**The lattice parameter c and maximum zone-centre phonon frequency without LO shift of crystals of the NiAs type**

The table below lists the lattice parameter c and maximum zone-centre phonon frequency without LO shift of 10 crystals of the NiAs type. I calculated all values with PBE in the unnamed plane-wave code.

| crystal | c (Å) | max. phonon at Γ, no LO shift (cm⁻¹) |
|---|---|---|
| GaSn | 6.00 | 138.4 |
| AuSn | 5.66 | 144.8 |
| CdSe | 6.70 | 148.9 |
| NiBi | 5.25 | 204.1 |
| NiSb | 5.16 | 246.1 |
| NiAs | 5.05 | 273.7 |
| ZnS | 5.91 | 279.7 |
| NiP | 4.90 | 315.7 |
| AlSn | 5.55 | 323.7 |
| AlN | 4.88 | 776.2 |

As a rule of thumb, the lattice parameter c and the maximum zone-centre phonon frequency without LO shift pull in opposite directions here: where the lattice parameter c is larger, the maximum zone-centre phonon frequency without LO shift tends to be lower. ZnS and NiBi break the pattern. With 5.91 Å, ZnS has the larger lattice parameter c (against 5.25 Å for NiBi), while its maximum zone-centre phonon frequency without LO shift of 279.7 cm⁻¹ is higher than the 204.1 cm⁻¹ of NiBi. Consider NiP 315.7 cm⁻¹, NiAs 273.7 cm⁻¹, NiSb 246.1 cm⁻¹, NiBi 204.1 cm⁻¹. Each step swaps one element for the next one down its group, and each step brings a fall in maximum zone-centre phonon frequency without LO shift.